Results for crystals of space group Fm-3m that contain molybdenum: density and volume per atom

Below are the density and volume per atom of 13 crystals of space group Fm-3m that contain molybdenum, all calculated with SevenNet-l3i5 using SevenNet 0.13.0.

```
crystal	density (g/cm³)	volume per atom (Å³)
Ba2CoMoO6	6.319	13.81
Sr2MgMoO6	5.076	12.81
Sr2TiMoO6	5.347	12.89
Ba2TiMoO6	6.264	13.64
Rb2HgMoF6	4.174	23.13
AlMo3	8.430	15.50
TaMo3	11.830	16.45
Nb3Mo	8.822	17.63
Ba2CaMoO6	5.475	15.37
Ca2TiMoO6	4.276	12.43
Cs2MoCl6	3.222	32.89
TiMoPb2O6	8.332	13.04
NbMo3	9.571	16.51
```

At the top of the density range is TaMo3 with 11.830 g/cm³, and at the bottom is Cs2MoCl6 with 3.222 g/cm³. I see no clear connection between the volume per atom and the density of these crystals.

The density follows from two numbers: the mean atomic mass in u and the volume per atom in Å³. Their ratio, times 1.6605, is the density in g/cm³. Along Ca2TiMoO6 4.276 g/cm³, Sr2TiMoO6 5.347 g/cm³, Ba2TiMoO6 6.264 g/cm³, where one element moves down its group, the density rises step by step.